**Crystals that contain lutetium: calculated density, minimum optical phonon frequency and Young's modulus**

Listed below are 6 crystals that contain lutetium together with their density, minimum optical phonon frequency and Young's modulus. These values were obtained from calculations with PET-OMat-S performed in UPET 0.3.1.

| crystal | density (g/cm³) | min. optical phonon at Γ (cm⁻¹) | Young's modulus (GPa) |
|---|---|---|---|
| LuYFe4 (F-43m) | 8.8 | 128.4 | 109.24 |
| LuScFe4O8 (C2/m) | 5.5 | 61.6 | 138.75 |
| Lu2Sc6CN (Fm-3m) | 5.3 | 58.2 | 78.13 |
| CsRbLu2Se4 (C2/m) | 5.9 | 50.0 | 54.89 |
| CsLu2AsC (P4mm) | 5.8 | 43.5 | 37.35 |
| Lu3AsSe3 (R3m) | 8.2 | 43.4 | 67.95 |

Among these crystals, Lu3AsSe3 had the lowest minimum optical phonon frequency (43.4 cm⁻¹) and LuYFe4 the highest (128.4 cm⁻¹). In most cases, a higher Young's modulus was accompanied by a higher minimum optical phonon frequency. An exception to this tendency was LuScFe4O8: its Young's modulus was higher than that of LuYFe4 (138.75 GPa against 109.24 GPa), yet its minimum optical phonon frequency was lower (61.6 cm⁻¹ against 128.4 cm⁻¹).